Computed longitudinal speed of sound, elastic constant C33 and density for crystals of space group P6_3/mmc

Listed here are 8 crystals of space group P6_3/mmc together with their longitudinal speed of sound, elastic constant C33 and density. All values were obtained from PET-OMAD-S calculations carried out in UPET.

| crystal | longitudinal speed of sound (km/s) | C33 (GPa) | density (g/cm³) |
|---|---|---|---|
| Ta3SiC2 | 5.411 | 329 | 13.0 |
| Na3Sb | 3.651 | 46 | 2.7 |
| SrAl2P2 | 6.416 | 120 | 3.0 |
| AlInSe3 | 4.241 | 124 | 5.2 |
| Li3Sb | 4.395 | 74 | 3.1 |
| CuScO2 | 6.284 | 379 | 4.6 |
| LiMgSn | 3.878 | 69 | 3.8 |
| K3Sb | 2.966 | 27 | 2.4 |

Values of the longitudinal speed of sound extend from 6.416 km/s in the case of SrAl2P2 to 2.966 km/s in the case of K3Sb. There is a general tendency for the elastic constant C33 to be higher when the longitudinal speed of sound is higher.

Against this tendency, the elastic constant C33 of SrAl2P2 is lower than that of Ta3SiC2, 120 GPa as opposed to 329 GPa, even though SrAl2P2 has the higher longitudinal speed of sound of the two (6.416 km/s as opposed to 5.411 km/s). In the series Li3Sb 4.395 km/s, Na3Sb 3.651 km/s, K3Sb 2.966 km/s, where one element is replaced by the next one down in the same group, the longitudinal speed of sound falls at each step. A mean longitudinal speed of sound of 3.671 km/s is found for the 3 crystals that contain antimony, against 5.246 km/s for all others in the table.